# Calculated transverse speed of sound, shear modulus and density of crystals of space group P-3m1

The calculations used PET-MAD-S 1.6 in UPET 0.3.1 and cover 21 crystals of space group P-3m1. For each, the table gives the transverse speed of sound, shear modulus and density.

| crystal | transverse speed of sound (km/s) | shear modulus (GPa) | density (g/cm³) |
|---|---|---|---|
| WMoB4 | 4.451 | 194 | 9.8 |
| Hf2TiC3 | 4.133 | 177 | 10.4 |
| SrHfB2C2 | 4.528 | 170 | 8.3 |
| Zr6CN5 | 4.456 | 140 | 7.1 |
| Ti2NbN3 | 4.568 | 134 | 6.4 |
| Ta3WC2 | 2.877 | 128 | 15.5 |
| YIn2N3 | 3.555 | 96 | 7.6 |
| TaMo2 | 2.572 | 83 | 12.6 |
| Lu2ScGa9 | 2.570 | 53 | 8.0 |
| MgAl2AgAu2 | 1.850 | 33 | 9.5 |
| TaAl5 | 2.293 | 28 | 5.3 |
| Cd6Te5Se | 1.907 | 26 | 7.1 |
| TiAl5 | 2.722 | 23 | 3.1 |
| LaY2Cd3 | 1.848 | 23 | 6.6 |
| NbAl5 | 2.287 | 20 | 3.8 |
| Ga2Ag9Sn | 1.329 | 17 | 9.6 |
| Cs2TiWCl6 | 1.784 | 14 | 4.4 |
| La3Cd2Hg | 1.251 | 12 | 7.8 |
| La3CdHg2 | 1.074 | 10 | 8.6 |
| KTlBr2 | 1.255 | 7 | 4.5 |
| Na5Li | 1.841 | 3 | 1.0 |

The highest transverse speed of sound in the table belongs to Ti2NbN3, at 4.568 km/s, and the lowest transverse speed of sound to La3CdHg2, at 1.074 km/s. A higher shear modulus generally goes with a higher transverse speed of sound, although not in every case. The tendency does not hold for MgAl2AgAu2 and TiAl5. Although MgAl2AgAu2 has a higher shear modulus, 33 GPa compared with 23 GPa, its transverse speed of sound of 1.850 km/s is lower than the 2.722 km/s of TiAl5. The comparison of WMoB4 with Ti2NbN3 also departs from the tendency. The shear modulus is 194 GPa for WMoB4 and 134 GPa for Ti2NbN3, so it is higher for WMoB4. The transverse speed of sound of WMoB4, 4.451 km/s, is nonetheless lower than the 4.568 km/s obtained for Ti2NbN3.